Calculated values of minimum direct gap, electron affinity and ionisation energy are reported here for 20 films with (11-20) faces. They were obtained with VASP 6.6.1 at the HSE03 level. The atomic positions and cell parameters used were those obtained from a previous PBE relaxation.

| crystal | crystal structure | film | minimum direct gap (eV) | electron affinity (eV) | ionisation energy (eV) |
|---|---|---|---|---|---|
| HfSiC2(11-20) | P3m1 | 6.7 Å | 1.51 | 2.63 | 4.089 |
| TiSiC2(11-20) | R3m | 9.6 Å | 1.55 | 3.22 | 4.542 |
| SnPbSeS(11-20) | R3m | 8.5 Å | 1.55 | 3.42 | 4.790 |
| SnPb2TeS2(11-20) | P3m1 | 4.3 Å | 1.88 | 3.19 | 4.943 |
| TlBiSe2(11-20) | R-3m | 4.3 Å | 2.16 | 3.16 | 5.296 |
| ScCuTe2(11-20) | P3m1 | 8.5 Å | 1.71 | 3.75 | 5.367 |
| B2SbP(11-20) | P3m1 | 3.5 Å | 1.37 | 4.22 | 5.525 |
| In2AsP(11-20) | P3m1 | 8.6 Å | 1.70 | 3.83 | 5.526 |
| SiC(11-20) | P-6m2 | 7.7 Å | 1.45 | 4.26 | 5.571 |
| MgSnN2(11-20) | P3m1 | 5.2 Å | 0.88 | 4.78 | 5.657 |
| LaAuO2(11-20) | R-3m | 3.9 Å | 4.00 | 1.72 | 5.721 |
| In2PN(11-20) | P3m1 | 3.9 Å | 2.32 | 3.59 | 5.800 |
| ZnCdTeSe(11-20) | P3m1 | 8.7 Å | 2.12 | 3.76 | 5.881 |
| AlN(11-20) | wurtzite | 4.7 Å | 2.95 | 3.04 | 5.993 |
| Cd2TeS(11-20) | – | 8 Å, Te at the surface | 2.48 | 3.64 | 6.126 |
| CdZnS2(11-20) | R3m | 6.0 Å | 2.83 | 3.66 | 6.490 |
| CdS(11-20) | – | 8 Å, S at the surface | 2.62 | 4.01 | 6.637 |
| ZnCdO2(11-20) | P3m1 | 6.9 Å | 1.99 | 4.66 | 6.654 |
| BeSe(11-20) | wurtzite | 3.7 Å | 4.62 | 2.46 | 7.016 |
| RbAsF6(11-20) | R-3 | 3.9 Å | 7.46 | 3.34 | 10.793 |

- The ionisation energy and the minimum direct gap are positively correlated in this set, in that a higher ionisation energy usually goes together with a larger minimum direct gap.
- ZnCdO2(11-20) and LaAuO2(11-20) provide a counterexample. The ionisation energy of ZnCdO2(11-20) is higher (6.654 eV against 5.721 eV), but the minimum direct gap of ZnCdO2(11-20) is smaller (1.99 eV against 4.00 eV).
- A comparison of MgSnN2(11-20) with SnPb2TeS2(11-20) gives a further counter-example. Despite its higher ionisation energy (5.657 eV, against 4.943 eV for SnPb2TeS2(11-20)), MgSnN2(11-20) shows a minimum direct gap of 0.88 eV, which is smaller than the value of 1.88 eV obtained for SnPb2TeS2(11-20).
- A similar ionisation energy does not imply a similar minimum direct gap: MgSnN2(11-20) and LaAuO2(11-20) have an ionisation energy of 5.657 eV and 5.721 eV respectively, whereas their minimum direct gaps are 0.88 eV and 4.00 eV.